**On the density, density of states near the Fermi level, formation energy and volume per atom of crystals of space group P6_3mc**

Here I collect 7 crystals of space group P6_3mc together with their density, density of states near the Fermi level, formation energy and volume per atom. All values come from my own PBEsol calculations in VASP.

```
crystal,density (g/cm³),DOS within 0.2 eV of the Fermi level (states/eV per atom),formation energy (eV/atom),volume per atom (Å³)
LuCuSn,9.96,0.15,-0.6160,19.8
CaGe2,4.46,0.12,-0.5196,23.0
LiAlPBr,2.51,0.30,-0.2109,23.9
TaVC2,8.86,0.61,-0.0595,12.0
MgTlGe,6.79,0.44,0.1055,24.6
RuMoCN,9.20,0.76,0.1145,10.1
TaGeC2,8.69,0.29,0.3900,13.3
```

I find the largest volume per atom for MgTlGe, at 24.6 Å³, and the smallest for RuMoCN, at 10.1 Å³. As a rough rule, the higher the density, the smaller the volume per atom, with some exceptions. Compare LuCuSn and TaVC2. The density is 9.96 g/cm³ for LuCuSn and 8.86 g/cm³ for TaVC2, the volume per atom 19.8 Å³ and 12.0 Å³. Here the crystal with the higher density has the larger volume per atom, contrary to the trend. Although LuCuSn has the larger volume per atom, it is denser than TaVC2. The reason is that its atoms are heavier on average, 119 u against 64 u. If I average the volume per atom over the 3 crystals that contain carbon, I get 11.8 Å³. For the rest the mean is 22.8 Å³.